For 6 crystals of space group P6/mmm, the table gives the degree of spin polarisation near the Fermi level, net spin moment per atom and density of states near the Fermi level. These are calculated values, obtained with PBEsol in FLEUR MaX-R8.1. Be aware that the structures were not relaxed with the same method. The relaxation was done earlier with PBE. No calculation is behind the mean atomic mass. It is fixed by the composition given in the formula.

| crystal | mean atomic mass (u) | degree of spin polarisation (%) | net moment per atom (μB) | DOS within 0.2 eV of the Fermi level (states/eV per atom) |
|---|---|---|---|---|
| CrB2 | 24.5 | 46.11 | 0.32 | 0.765 |
| LaCo5 | 72.3 | 80.34 | 1.16 | 1.669 |
| HfAl2Co3 | 68.2 | 31.11 | 0.09 | 0.846 |
| HfCo3P2 | 69.5 | 21.21 | 0.11 | 0.902 |
| LaNi5 | 72.1 | 30.00 | 0.22 | 1.056 |
| CaNi5 | 55.6 | 51.89 | 0.37 | 1.257 |

Crystals with a larger net spin moment per atom tend to have a higher degree of spin polarisation near the Fermi level as well, though the trend has exceptions. HfCo3P2 runs against this trend. Its net spin moment per atom is larger than that of HfAl2Co3 (0.11 μB against 0.09 μB), yet its degree of spin polarisation near the Fermi level is lower (21.21 % against 31.11 %).